**Calculated bulk modulus, Young's modulus and elastic constant C44 of crystals that contain oxygen**

The following table gives bulk modulus, Young's modulus and elastic constant C44 for 13 crystals that contain oxygen. The values were obtained from r2SCAN+rVV10 calculations performed with the unnamed code.

```
crystal           structure  bulk modulus (GPa)  Young's modulus (GPa)  C44 (GPa)
PbTiO3     cubic perovskite               198.0                    270     110.06
CaTiO3     cubic perovskite               198.8                    297     107.34
Y2ScAlO6              P-6m2               177.1                    208     106.20
Sr2ZrTiO6            P4/mmm               180.4                    274      96.92
MgGeO3                  R-3               192.4                    277      94.90
Be3HgO4               I-42m               183.2                    211      94.67
ZnO             zinc blende               154.2                    108      64.65
Mg3SnO                Pm-3m                79.8                    133      60.61
Ca3SnO                Pm-3m                62.2                    124      57.20
Yb3SnO                Pm-3m                73.2                    133      55.78
PtSeO                  P3m1                91.3                    128      42.05
La2MnCdO6               R-3               159.2                    119      32.95
WPbO4                I4_1/a                80.7                     75      27.18
```

As a rule, though not without exception, the crystals with a higher elastic constant C44 also show a higher Young's modulus. The tendency does not hold for ZnO compared with Yb3SnO. Although the elastic constant C44 of ZnO is higher, 64.65 GPa as opposed to 55.78 GPa, its Young's modulus of 108 GPa is lower than the 133 GPa of Yb3SnO. Of the crystals listed, 3 contain titanium. Their mean elastic constant C44 is 104.77 GPa, while that of the others is 63.62 GPa.